# Crystals that contain sulfur: density, minimum direct gap and volume per atom

For 16 crystals that contain sulfur, the density, minimum direct gap and volume per atom were calculated with rev-vdW-DF2 using VASP. The results are collected in the following table. The mean atomic mass in the table is not a calculated result but follows directly from the chemical formula.

| crystal | structure | density (g/cm³) | minimum direct gap (eV) | mean atomic mass (u) | volume per atom (Å³) |
|---|---|---|---|---|---|
| Li2S | antifluorite | 1.65 | 4.248 | 15.31 | 15.392 |
| ZrS2 | R-3m | 3.74 | 1.489 | 51.78 | 23.021 |
| W2SeS3 | P2_1/m | 8.04 | 1.381 | 90.47 | 18.692 |
| MgTiS3 | P4mm | 2.29 | 1.222 | 33.67 | 24.464 |
| MgCdS2 | P-6m2 | 3.13 | 1.147 | 50.21 | 26.624 |
| PbSnS2 | Pmc2_1 | 6.37 | 1.002 | 97.51 | 25.412 |
| Sn2SeS3 | C2/m | 4.76 | 0.992 | 68.76 | 23.968 |
| Mn2P2Se3S3 | R3 | 3.92 | 0.974 | 50.49 | 21.362 |
| VS4 | C2/c | 2.91 | 0.843 | 35.84 | 20.453 |
| TiZnCu2S4 | I-42m | 4.03 | 0.778 | 46.07 | 18.962 |
| CuBiSCl2 | Cmcm | 5.76 | 0.654 | 75.10 | 21.665 |
| CdSn3S4 | C2/m | 5.17 | 0.633 | 74.60 | 23.938 |
| GeSnS2 | P4mm | 4.57 | 0.545 | 63.86 | 23.204 |
| SnPb4Te4S | R3m | 7.65 | 0.525 | 149.00 | 32.330 |
| Ge4Te3S | Pm | 5.56 | 0.315 | 88.17 | 26.348 |
| W3S4O5 | Amm2 | 5.03 | 0.159 | 63.31 | 20.895 |

The highest density in the table belongs to W2SeS3 (8.04 g/cm³), whereas the lowest density is found for Li2S (1.65 g/cm³). Crystals with a higher density tend to have a higher mean atomic mass as well, although the relation is not strict. A counterexample is provided by TiZnCu2S4 and ZrS2. The former has the higher density, 4.03 g/cm³ as opposed to 3.74 g/cm³, but the lower mean atomic mass, 46.07 u as opposed to 51.78 u. Since density is mean atomic mass over volume per atom, heavier atoms can be outweighed by a larger volume per atom. This is the case for ZrS2, whose volume per atom of 23.021 Å³ exceeds the 18.962 Å³ of TiZnCu2S4, making ZrS2 the less dense of the two.

Whether all of these crystals can actually be made is not addressed by calculations of this kind. Several exist only on paper.